Table of Poisson's ratios: crystals with the Heusler structure

Calculations with PBEsol in GPAW give the Poisson's ratios of the 13 crystals with the Heusler structure collected in the table. The mean atomic mass needs no calculation of this kind, since it follows from the formula alone.

\begin{tabular}{lrr}
\hline
crystal & Poisson's ratio & mean atomic mass (u) \\
\hline
AlRu2W & 0.40 & 103.24 \\
LiCd2Pt & 0.37 & 106.71 \\
LiAg2Sn & 0.37 & 85.35 \\
HfNi2Sn & 0.36 & 103.65 \\
Mg2CdAu & 0.35 & 89.50 \\
Mg2CdAg & 0.33 & 67.22 \\
Mg2CdCu & 0.33 & 56.14 \\
Mg2AgAu & 0.33 & 88.36 \\
Sc2ZnPd & 0.32 & 65.43 \\
Li2CdGe & 0.31 & 49.73 \\
Al2NiRu & 0.30 & 53.43 \\
KNa2Sb & 0.22 & 51.71 \\
Ca2LiTl & 0.21 & 72.87 \\
\hline
\end{tabular}

On the whole, the Poisson's ratio is higher where the mean atomic mass is higher, though the tendency is not without exceptions. The tendency has exceptions. One is Ca2LiTl, which has a higher mean atomic mass than Mg2CdCu (72.87 u against 56.14 u) but a Poisson's ratio of 0.21, lower than the 0.33 of Mg2CdCu. Looking down the column for Poisson's ratio, we find the highest value for AlRu2W (0.40) and the lowest for Ca2LiTl (0.21).